# Calculated layer spacing and energy above the bulk for sheets that contain sulfur

The table below lists the layer spacing and energy above the bulk of 20 sheets that contain sulfur, all calculated with PET-OMAD-S+D3(BJ) in UPET 0.3.1.

```
crystal	form	layer spacing (Å)	energy above the bulk (J/m²)
W2TeS3	2 layers	6.257	0.959
Sb2Te2S	2 layers	9.479	0.807
Sb4SeS5	3 layers	8.937	0.601
Bi4SeS5	2 layers	9.017	0.576
BiSbTe2S	3 layers	9.528	0.917
WMoS4	2 layers	5.879	0.936
Bi2TeSeS	2 layers	9.308	0.652
CaBiS2F	2 layers	13.458	0.887
Zn2In2S5	2 layers	15.021	0.963
W2SeS3	2 layers	5.978	0.951
In2S3	2 layers	8.679	0.537
W2MoS6	2 layers	5.847	0.938
WMoSe2S2	3 layers	6.045	0.925
In8Se5S3	2 layers	7.990	0.500
W2Mo2SeS7	2 layers	5.901	0.925
Mo3SeS5	2 layers	5.878	0.909
HfSnSe2S2	4 layers	5.766	0.608
WS2	3 layers	5.899	0.957
MoSeS	5 layers	6.027	0.905
InS	3 layers	7.782	0.479
```

For these crystals, the energy above the bulk does not follow the layer spacing in any obvious way.